**Calculated outward shift of the neighbours, maximum shift of a host atom and density of states near the Fermi level of point defects in crystals that contain yttrium**

The following values of outward shift of the neighbours, maximum shift of a host atom and density of states near the Fermi level were obtained from r2SCAN calculations in VASP 6.6.1 for 9 point defects in crystals that contain yttrium.

| crystal | crystal structure | defect | mean outward shift of neighbours (Å) | max. shift of a host atom (Å) | DOS within 0.4 eV of the Fermi level (states/eV per atom) |
|---|---|---|---|---|---|
| YB6 | Pm-3m | Y vacancy, cell of 27 atoms | 0.0 | 0.013 | 0.06 |
| YIn3N4 | Pm-3m | In-on-Y antisite, cell of 32 atoms | 0.0 | 0.042 | 0.16 |
| YAuPb | half-Heusler | Au-on-Y antisite, cell of 24 atoms | 0.0 | 0.042 | 0.27 |
| YB4 | P4/mbm | Y vacancy, cell of 39 atoms | 0.0 | 0.079 | 0.13 |
| YB2C2 | P4/mbm | Y vacancy, cell of 39 atoms | 0.0 | 0.082 | 0.12 |
| Y3InP4 | Pm-3m | P vacancy (next to 2 In and 4 Y), cell of 31 atoms | 0.1 | 0.116 | 0.21 |
| YAg | CsCl type | Y-on-Ag antisite, cell of 32 atoms | 0.1 | 0.176 | 0.81 |
| YGa2 | P6/mmm | Ga vacancy, cell of 23 atoms | −0.2 | 0.210 | 0.45 |
| YIr2 | cubic Laves | Y vacancy, cell of 23 atoms | 0.0 | 0.390 | 0.74 |

- The highest density of states near the Fermi level in the table belongs to the Y-on-Ag antisite in YAg, at 0.81 states/eV per atom, and the lowest to the Y vacancy in YB6, at 0.06 states/eV per atom.
- The density of states near the Fermi level broadly follows the maximum shift of a host atom: where the maximum shift of a host atom is larger, the density of states near the Fermi level is mostly higher too.
- One exception concerns the Y vacancy in YB2C2 and the Au-on-Y antisite in YAuPb. The maximum shift of a host atom is larger for the Y vacancy in YB2C2 (0.082 Å) than for the Au-on-Y antisite in YAuPb (0.042 Å), while the density of states near the Fermi level of the Y vacancy in YB2C2, at 0.12 states/eV per atom, is lower than that of the Au-on-Y antisite in YAuPb, at 0.27 states/eV per atom.
- The 3 crystals that contain boron have a mean density of states near the Fermi level of 0.10 states/eV per atom, while the others have a mean of 0.44 states/eV per atom.